Computed density of states near the Fermi level and work function, films that contain carbon

The following table holds calculated density of states near the Fermi level and work function for 10 films that contain carbon. We run all calculations with optB88-vdW in SIESTA 5.4.2. A relaxation with PBEsol provides the crystal structures for these calculations.

| crystal | crystal structure | film | DOS within 0.2 eV of the Fermi level (states/eV per atom) | work function (eV) |
|---|---|---|---|---|
| Ti2V2CN(100) | C2/m | 6.8 Å | 0.87 | 3.0 |
| Ti2AlC(11-20) | P6_3/mmc | 7.6 Å | 0.79 | 3.0 |
| Hf3SiCN(001) | – | 14 Å, Si at the surface | 0.55 | 4.3 |
| Si2GeC(11-20) | P3m1 | 5.2 Å | 0.53 | 5.1 |
| Si5Ge3C2(100) | I-4m2 | 5.4 Å | 0.51 | 5.0 |
| Hf3PCN(001) | – | 14 Å, P at the surface | 0.50 | 4.6 |
| LaC2(110) | I4/mmm | 11.0 Å | 0.36 | 2.4 |
| Hf3BCN(001) | – | 14 Å, B at the surface | 0.32 | 4.6 |
| Si2Ge2SnC(100) | Imm2 | 5.4 Å | 0.31 | 4.8 |
| Hf3C2N(001) | – | 14 Å, C at the surface | 0.16 | 3.2 |

The work function does not follow the density of states near the Fermi level in any clear way here. The table places Ti2V2CN(100) at one end of the density of states near the Fermi level range, with 0.87 states/eV per atom, and Hf3C2N(001) at the other, with 0.16 states/eV per atom.